Calculated values of distance to the site's neighbours and change in volume per atom are tabulated for 8 point defects in crystals that contain sulfur. The method is SevenNet-0+D3(BJ) and the program SevenNet 0.13.0.

| crystal | crystal structure | defect | mean distance to neighbours (Å) | change in volume (%) |
|---|---|---|---|---|
| ZrSnS4 | P2/m | 6.25% P | 2.5916 | -0.9 |
| Bi3Te2S | P-3m1 | 25% Se | 3.0779 | -2.1 |
| Rb2S | antifluorite | 12.5% I | 3.6690 | 4.3 |
| ZnS | zinc blende | 3.7% Au | 2.4095 | 0.5 |
| WMo3S8 | P-6m2 | 8.33% Re | 2.3965 | 0.6 |
| ZrHfSe2S2 | P3m1 | N-doped, +1% biaxial strain in the (0001) plane, cell of 24 atoms | 2.0873 | 0.0 |
| SnS2 | CdI2 type | 11.1% Al, −2.4% biaxial strain in the (0001) plane | 2.4394 | -0.9 |
| ZrS3 | P2_1/m | 25% V, +2% biaxial strain in the (001) plane | 2.5494 | -2.1 |

In this table the change in volume per atom and the distance to the site's neighbours show no clear relation.